**Table of transverse speed of sound and elastic constant C13 for crystals of space group I-4m2 that contain phosphorus**

The table below gives the transverse speed of sound and elastic constant C13 of 10 crystals of space group I-4m2 that contain phosphorus, calculated with PBEsol in VASP.

| crystal | transverse speed of sound (km/s) | C13 (GPa) |
|---|---|---|
| Ga3In2As4P | 2.63 | 49 |
| Al3P2N | 4.52 | 86 |
| Al5Sb2P3 | 3.34 | 54 |
| Ga3P2N | 3.60 | 77 |
| Al2InSbP2 | 2.97 | 51 |
| Ga2CuPS2 | 3.08 | 68 |
| AlIn2AsP2 | 2.74 | 54 |
| In3P2N | 2.53 | 67 |
| GaIn2Sb2P | 2.23 | 40 |
| Al5As4P | 3.43 | 57 |

There is a general tendency for a higher transverse speed of sound to be accompanied by a higher elastic constant C13. Al2InSbP2 is an exception: its transverse speed of sound is higher than that of In3P2N (2.97 km/s against 2.53 km/s), yet its elastic constant C13 is lower (51 GPa against 67 GPa). Another exception is found for Al5As4P and Ga2CuPS2. Of the two, Al5As4P has the higher transverse speed of sound, at 3.43 km/s against 3.08 km/s, but its elastic constant C13 (57 GPa) is lower than that of Ga2CuPS2 (68 GPa). Replacing one element by the next in its group lowers the transverse speed of sound each time: Al3P2N 4.52 km/s, Ga3P2N 3.60 km/s, In3P2N 2.53 km/s. Whether every crystal listed here can actually be made is not established by these calculations. Some are known only on paper.